For 10 point defects in crystals that contain tellurium, we calculated the defect formation energy and maximum gap near the Fermi level with PBE+D3(BJ), running ABINIT. Here is what came out.

```
crystal      crystal structure                                                                                    defect  defect formation energy (eV)  max. gap near the Fermi level (eV)
Ga4Te3S                   P3m1  S-on-Te antisite (site 3 of 3), −2% biaxial strain in the (0001) plane, cell of 32 atoms                          -0.9                                0.45
Ga4Te2SeS                 P3m1                                          S-on-Te antisite (site 2 of 2), cell of 32 atoms                          -0.9                                0.43
Ga4TeSeS2                  R3m                                                        S-on-Se antisite, cell of 32 atoms                          -0.3                                0.30
BiSb3Te4Se2                 Cm                                                Te vacancy (site 1 of 4), cell of 29 atoms                           1.5                                0.21
Sb2Te3                    Pnma                                                Sb vacancy (7-fold site), cell of 39 atoms                           1.7                                0.29
InSbTe2Se                  R3m                                                              Sb vacancy, cell of 34 atoms                           1.8                                0.25
GaInTe2                  P-6m2                                                              In vacancy, cell of 31 atoms                           1.8                                0.27
Sb2Te2Se                  R-3m                                                              Sb vacancy, cell of 34 atoms                           1.9                                0.20
Ga2TeSe                     Cm                                                Te vacancy (site 1 of 3), cell of 35 atoms                           2.1                                0.66
Bi4Te3S3                    Cm                                                 S vacancy (site 2 of 3), cell of 29 atoms                           2.2                                0.56
```

We see no clear relation between the defect formation energy and the maximum gap near the Fermi level in this table. All defects here are neutral. Their energies refer to atoms exchanged with the pure elements.